**Crystals that contain mercury: calculated density, bulk modulus and elastic constant C13**

Calculations with UPET at the PET-OMat-S level supply the density, bulk modulus and elastic constant C13 of the 12 crystals that contain mercury assembled in the table.

```
crystal	structure	density (g/cm³)	bulk modulus (GPa)	C13 (GPa)
GaHgRe2	P4/mmm	16.13	42.1	56.20
Ni2HgPb	P-6m2	11.87	93.3	58.17
ZnHgSeS	P4/mmm	7.54	62.0	41.52
Hg2TeSe	P3m1	7.44	35.5	22.60
Hg4TeSeS2	P3m1	7.34	41.5	29.23
CdHg4S5	I-4m2	6.66	48.9	42.54
ZnCdHgSe3	P3m1	6.07	45.9	30.54
Zn2HgSe2S	I-4m2	5.87	54.0	45.05
MgHgTeSe	P3m1	5.61	37.4	22.64
MgZnHgTe3	P3m1	5.54	36.4	22.96
Zn3HgSeS3	P3m1	5.24	58.4	38.30
Mn4Hg2SeS5	P3m1	4.87	54.6	41.91
```

On the whole, the elastic constant C13 and the bulk modulus rise together: where the elastic constant C13 is higher, the bulk modulus is usually higher too. One departure from the trend concerns GaHgRe2 and Zn3HgSeS3. Although the elastic constant C13 of GaHgRe2 is higher, at 56.20 GPa compared with 38.30 GPa, its bulk modulus is lower, 42.1 GPa against 58.4 GPa. For the 4 crystals that contain tellurium, the mean bulk modulus comes to 37.7 GPa, and for the remaining crystals to 57.4 GPa. Of the crystals in the table, Ni2HgPb has the highest bulk modulus, at 93.3 GPa, while Hg2TeSe has the lowest, at 35.5 GPa.